**Worked example with crystals that contain sodium and their maximum zone-centre phonon frequency without LO shift, formation energy and bulk modulus**

For this exercise we took 15 crystals that contain sodium and calculated their maximum zone-centre phonon frequency without LO shift, formation energy and bulk modulus with PBEsol, using the unnamed code. The results are in the table.

| crystal | structure | max. phonon at Γ, no LO shift (cm⁻¹) | formation energy (eV/atom) | bulk modulus (GPa) |
|---|---|---|---|---|
| Na4PdPt | R-3m | 179 | 0.201 | 22 |
| NaGa2AgTe4 | I-4 | 204 | −0.353 | 36 |
| NaAuSe | P4/nmm | 171 | −0.428 | 43 |
| Na3VTe4 | P-43m | 308 | −0.449 | 6 |
| Na2SrCdSb2 | Pmc2_1 | 189 | −0.619 | 31 |
| Na2InAgO2 | I4mm | 533 | −0.812 | 40 |
| NaLiS2 | P6_3/mmc | 414 | −0.856 | 32 |
| CsNa3S2 | C2/m | 261 | −1.029 | 18 |
| NaBiO3 | C2/m | 552 | −1.174 | 54 |
| NaMoSO | R3m | 510 | −1.177 | 102 |
| NaLiAl2S4 | C222_1 | 498 | −1.218 | 35 |
| Na2GeO2 | P2_12_12_1 | 672 | −1.495 | 41 |
| KNa2Cl3 | Immm | 212 | −1.879 | 22 |
| Na2La2Si3O10 | I4/mmm | 1046 | −2.816 | 156 |
| NaLaTi2O6 | P4/mmm | 774 | −3.130 | 193 |

Looking down the maximum zone-centre phonon frequency without LO shift column, we found the largest value for Na2La2Si3O10 (1046 cm⁻¹) and the smallest for NaAuSe (171 cm⁻¹). Next we compared the maximum zone-centre phonon frequency without LO shift with the formation energy. Crystals with a higher maximum zone-centre phonon frequency without LO shift mostly had a lower formation energy, though not in every case. Not all crystals followed this. Compared with KNa2Cl3, Na2InAgO2 had a higher maximum zone-centre phonon frequency without LO shift, 533 cm⁻¹ against 212 cm⁻¹, and still a higher formation energy, −0.812 eV/atom against −1.879 eV/atom. We split the table into two groups. The 6 crystals that contain oxygen had a mean maximum zone-centre phonon frequency without LO shift of 681 cm⁻¹, and the rest had a mean of 271 cm⁻¹.